Given: the net spin moment per atom, degree of spin polarisation near the Fermi level and density of states near the Fermi level of 12 crystals of the Cu3Au type, as calculated with r2SCAN in GPAW. The geometries come from an earlier relaxation with another method, PBEsol.

| crystal | net moment per atom (μB) | degree of spin polarisation (%) | DOS within 0.2 eV of the Fermi level (states/eV per atom) |
|---|---|---|---|
| Ni3Pt | 0.7 | 75 | 1.20 |
| VPd3 | 0.3 | 68 | 0.81 |
| AlNi3 | 0.2 | 61 | 0.54 |
| VPt3 | 0.3 | 61 | 0.90 |
| GaFe3 | 1.8 | 50 | 0.36 |
| AlFe3 | 1.8 | 47 | 0.36 |
| Fe3Sb | 2.0 | 34 | 0.49 |
| FePt3 | 1.2 | 23 | 0.70 |
| CoPt3 | 0.8 | 17 | 0.79 |
| MnNi3 | 1.4 | 14 | 0.47 |
| Fe3Ge | 1.9 | 7 | 0.48 |
| Fe3Si | 1.8 | 2 | 0.60 |

Those that contain platinum, 4 in all, average 0.90 states/eV per atom in density of states near the Fermi level. The remaining crystals average 0.51 states/eV per atom. Crystals with a higher density of states near the Fermi level mostly have a smaller net spin moment per atom. Ni3Pt breaks this tendency: its density of states near the Fermi level is higher than that of AlNi3 (1.20 states/eV per atom against 0.54 states/eV per atom), yet its net spin moment per atom is larger (0.7 μB against 0.2 μB).